We calculated the maximum gap near the Fermi level, defect formation energy and maximum atomic spin moment of 8 iron vacancies with r2SCAN in VASP 6.6.1. The table gives the values.

```
crystal	crystal structure	defect	max. gap near the Fermi level (eV)	defect formation energy (eV)	max. spin moment of an atom (μB)
BiFeO3	R3c	Fe vacancy, cell of 29 atoms	0.20	5.3	4.0
CaFeSeO	Pnma	Fe vacancy, cell of 31 atoms	0.31	1.0	3.8
NbFeO4	P2/c	Fe vacancy, cell of 23 atoms	0.32	7.2	4.1
CsFeS2	Immm	Fe vacancy, cell of 31 atoms	0.33	4.4	3.4
NbFeSb	half-Heusler	Fe vacancy, cell of 23 atoms	0.45	2.5	0.5
TaFeSb	half-Heusler	Fe vacancy, cell of 23 atoms	0.53	3.0	0.5
Mg2FeH6	Fm-3m	Fe vacancy, cell of 35 atoms	0.62	6.9	0.1
Sr2FeH6	Fm-3m	Fe vacancy, cell of 35 atoms	1.14	4.6	0.8
```

Of the crystals in the table, the Fe vacancy in Sr2FeH6 had the largest maximum gap near the Fermi level, at 1.14 eV, and the Fe vacancy in BiFeO3 the smallest maximum gap near the Fermi level, at 0.20 eV. The maximum atomic spin moment and the maximum gap near the Fermi level mostly ran in opposite directions: crystals with a larger maximum atomic spin moment generally showed a smaller maximum gap near the Fermi level. Against this tendency, the Fe vacancy in Sr2FeH6 had a larger maximum atomic spin moment than the Fe vacancy in NbFeSb (0.8 μB against 0.5 μB) but a maximum gap near the Fermi level that was larger (1.14 eV against 0.45 eV). The 3 crystals that contain oxygen had a mean maximum gap near the Fermi level of 0.28 eV, against 0.61 eV for the remaining crystals.

All defects were treated as neutral. Their energies were taken relative to the pure elements, with which the atoms were exchanged.